The change in volume per atom and distance to the site's neighbours of point defects in crystals that contain cadmium

I ran PBEsol calculations in VASP for 11 point defects in crystals that contain cadmium, and the table below gives the change in volume per atom and distance to the site's neighbours that came out of them.

\begin{tabular}{lrrrr}
\hline
crystal & crystal structure & defect & change in volume (\%) & mean distance to neighbours (Å) \\
\hline
Zn4CdS5 & I-4m2 & 12.5\% Li & -0.259 & 2.363 \\
CdAs2 & I4\_122 & Al-doped, cell of 24 atoms & -1.301 & 2.569 \\
Zn2Cd2SeS3 & Pm & 8.33\% Sb & 2.076 & 2.627 \\
Zn4CdSe5 & R3m & 20\% Sb & 3.780 & 2.635 \\
Cd3Se2S & P3m1 & 8.33\% Sb & 0.986 & 2.735 \\
MgZnCd2Te4 & I-4 & 6.25\% Bi & 0.630 & 2.812 \\
CdTe & zinc blende & Cl-doped, cell of 32 atoms & 0.179 & 2.842 \\
CdSb & Pbca & 12.5\% Al & -0.683 & 2.844 \\
ZnCdTe2 & R3m & 25\% I & 6.661 & 2.852 \\
CdPbTe2 & R-3m & 14.3\% Al & -2.160 & 2.897 \\
SrCd & CsCl type & 25\% In & 0.440 & 3.450 \\
\hline
\end{tabular}

The distance to the site's neighbours and the change in volume per atom do not seem to be connected in any obvious way here. The mean change in volume per atom is 2.578 % for the 5 crystals that contain zinc and −0.423 % for all the others.

ZnCdTe2 with 25% I comes out with the largest change in volume per atom in the table (6.661 %), and CdPbTe2 with 14.3% Al with the smallest change in volume per atom (−2.160 %). A similar distance to the site's neighbours does not guarantee a similar change in volume per atom: CdSb with 12.5% Al and ZnCdTe2 with 25% I have distances to the site's neighbours of 2.844 Å and 2.852 Å but changes in volume per atom of −0.683 % and 6.661 %.